For 9 crystals that contain germanium, the table gives the elastic constant C12 and density as calculated with SevenNet-l3i5 in SevenNet. The mean atomic mass follows from the formula and is not a calculated result.

| crystal | mean atomic mass (u) | C12 (GPa) | density (g/cm³) |
|---|---|---|---|
| Si5Ge2C3 (P3m1) | 32.17 | 72.1 | 3.9 |
| Si3GeSn2 (P3m1) | 65.72 | 48.0 | 4.3 |
| GeSb2S4 (R-3m) | 63.48 | 40.7 | 4.5 |
| Sr2CrGeO6 (P-3m1) | 39.59 | 61.2 | 5.0 |
| LaAlGe (I4_1md) | 79.51 | 53.7 | 5.6 |
| CdGeN2 (P3m1) | 53.26 | 91.4 | 6.3 |
| V6NiGe (Pm-3) | 54.62 | 160.6 | 6.9 |
| ZnCr4GeC2 (P-6m2) | 46.25 | 107.2 | 6.9 |
| Ta2GeC (P3m1) | 111.64 | 90.4 | 11.1 |

As a tendency, a higher density is found together with a higher elastic constant C12. Against this tendency, Si5Ge2C3 has a higher elastic constant C12 than GeSb2S4 (72.1 GPa and 40.7 GPa) and still a lower density (3.9 g/cm³ and 4.5 g/cm³). CdGeN2 and Ta2GeC have nearly the same elastic constant C12 (91.4 GPa and 90.4 GPa) but clearly different values of density (6.3 g/cm³ and 11.1 g/cm³). The elastic constant C12 is highest for V6NiGe (160.6 GPa) and lowest for GeSb2S4 (40.7 GPa).